**A table of films that contain arsenic with their mean nearest-neighbour distance and surface energy**

The following table holds 19 films that contain arsenic. For each of them the mean nearest-neighbour distance and surface energy were calculated with PET-MAD-S 1.6, and the program used was UPET 0.3.1.

| crystal | crystal structure | film | mean nearest-neighbour distance (Å) | surface energy (J/m²) |
|---|---|---|---|---|
| Ga2AsN(11-20) | R3m | 5.5 Å | 2.04 | 0.5 |
| BAs(110) | zinc blende | 16.9 Å | 2.05 | 1.6 |
| AlBAs2(110) | C2/m | 7.0 Å | 2.06 | 1.0 |
| InBAs2(11-20) | R3m | 7.6 Å | 2.19 | 0.3 |
| In2BAs3(11-20) | P3m1 | 4.1 Å | 2.30 | 0.2 |
| Al4AsP3(010) | Cm | 7.8 Å | 2.34 | 0.9 |
| Al5As4P(11-20) | R3m | 4.0 Å | 2.36 | 0.7 |
| Al2GaAs3(11-20) | P3m1 | 4.0 Å | 2.40 | 0.6 |
| RuAs2(100) | Pnnm | 8.1 Å | 2.41 | 2.1 |
| Ga2SbAs(11-20) | R3m | 6.3 Å | 2.49 | 0.6 |
| NbAs(100) | I4_1md | 3.5 Å | 2.50 | 1.9 |
| PtAs(11-20) | NiAs type | 5.8 Å | 2.51 | 0.8 |
| Cd2AsCl(11-20) | P3m1 | 4.5 Å | 2.53 | 0.2 |
| AlGa2Sb2As(010) | Imm2 | 8.5 Å | 2.55 | 0.6 |
| In2AsP(11-20) | R3m | 6.3 Å | 2.56 | 0.7 |
| BaZn2As2(101) | I4/mmm | 3.9 Å | 2.58 | 0.6 |
| NbSiAs(100) | P4/nmm | 10.5 Å | 2.58 | 2.0 |
| GaInSbAs(100) | Pmm2 | 19.7 Å | 2.60 | 0.5 |
| K2PdAs2(100) | Cmcm | 9.9 Å | 2.77 | 0.4 |

Knowing the mean nearest-neighbour distance of a crystal in this table tells us little about its surface energy. The mean nearest-neighbour distance hardly differs between Al2GaAs3(11-20) (2.40 Å) and RuAs2(100) (2.41 Å). Their surface energies, however, are quite different, 0.6 J/m² against 2.1 J/m². Of all the crystals in the table, K2PdAs2(100) has the largest mean nearest-neighbour distance, 2.77 Å, and Ga2AsN(11-20) the smallest, 2.04 Å.